## Log entry: band gap, ionisation energy and electron affinity of films that contain antimony

The numbers in this table are calculated, not measured: band gap, ionisation energy and electron affinity for 10 films that contain antimony, from r2SCAN runs in GPAW.

```
crystal            crystal structure    film  band gap (eV)  ionisation energy (eV)  electron affinity (eV)
NaZnSb(100)                   P4/nmm   8.8 Å          0.453                    3.56                    3.11
Ga2InSbAs2(11-20)               P3m1   4.3 Å          1.699                    5.37                    3.67
AlIn2SbAs2(100)                 Imm2   8.7 Å          1.272                    5.10                    3.83
Ga2InSb3(100)                  I-4m2   4.4 Å          0.961                    4.95                    3.99
GaAlSb2(010)                  Pmc2_1  22.5 Å          0.813                    4.81                    4.00
Na3SbS4(001)                   I-43m   7.1 Å          2.691                    6.69                    4.00
Al2GaSb3(010)                   Imm2  19.6 Å          0.902                    4.94                    4.04
Al4Sb2AsP(010)                    Cm   8.3 Å          1.242                    5.37                    4.13
AlIn2SbP2(11-20)               P-3m1   3.8 Å          0.188                    4.92                    4.73
Al3SbAs2(11-20)                 P3m1   6.2 Å          0.433                    5.36                    4.93
```

Of all crystals in the table, Na3SbS4(001) has the highest ionisation energy (6.69 eV) and NaZnSb(100) the lowest ionisation energy (3.56 eV). Band gap and ionisation energy tend to go up together here: where the band gap is larger, the ionisation energy is mostly higher as well. Not every pair follows it. For Al2GaSb3(010) the band gap is 0.902 eV and for Al3SbAs2(11-20) it is 0.433 eV, but the ionisation energy of Al2GaSb3(010) (4.94 eV) is lower than that of Al3SbAs2(11-20) (5.36 eV).